### Calculated densities of states near the Fermi level for crystals that contain tin

FLEUR calculations with PBE gave the densities of states near the Fermi level of the 9 crystals that contain tin set out in the table. These runs used structures relaxed previously with r2SCAN. The mean atomic mass given in the table is simply taken from the formula of each crystal.

```
crystal    structure  DOS within 0.2 eV of the Fermi level (states/eV per atom)  mean atomic mass (u)
PdSn4           Ccce                                                       0.34                   116
AgSn       CsCl type                                                       0.36                   113
In3Ag3Sn2       Pmm2                                                       0.37                   113
Ge2Sn3        P4/mbm                                                       0.47                   100
Nb3Sn          Pm-3n                                                       1.47                    99
GeSn        wurtzite                                                       0.04                    96
GeSn            Fmmm                                                       0.38                    96
Cu3Ag3Sn2         Pm                                                       0.26                    94
Nb2SnC      P6_3/mmc                                                       0.44                    79
```

The highest density of states near the Fermi level in the table belongs to Nb3Sn (1.47 states/eV per atom), and the lowest to GeSn (wurtzite) (0.04 states/eV per atom). Density of states near the Fermi level and mean atomic mass do not appear to be connected in any clear way across these crystals.